### Computed formation energy, maximum atomic spin moment and volume per atom across crystals of space group I4/m

Using PBE+U in VASP 6.6.1, the formation energy, maximum atomic spin moment and volume per atom were calculated for 11 crystals of space group I4/m, and the results are tabulated below.

\begin{tabular}{lrrr}
\hline
crystal & formation energy (eV/atom) & max. spin moment of an atom (μB) & volume per atom (Å³) \\
\hline
GdTl9S6 & -0.755 & 6.86 & 29.85 \\
GdIn8TlSe6 & -0.705 & 6.87 & 29.62 \\
RbK2NiF6 & -2.630 & 2.31 & 17.70 \\
SrEu4O5 & -3.059 & 6.72 & 17.36 \\
CaEu4O5 & -3.092 & 6.72 & 16.65 \\
Ba2GdTaO6 & -3.567 & 6.83 & 15.69 \\
SrCr2TlF11 & -2.846 & 2.93 & 13.09 \\
Sr2NiWO6 & -2.618 & 1.80 & 12.78 \\
Sr2VFeO6 & -2.675 & 4.26 & 12.02 \\
BaMn4O8 & -2.126 & 3.68 & 11.55 \\
Ca2NiAsO6 & -2.234 & 1.73 & 11.16 \\
\hline
\end{tabular}

Sorting by volume per atom does not bring the formation energy into any clear order. Splitting the table, the 3 crystals that contain thallium give a mean formation energy of -1.435 eV/atom, and the rest give -2.750 eV/atom.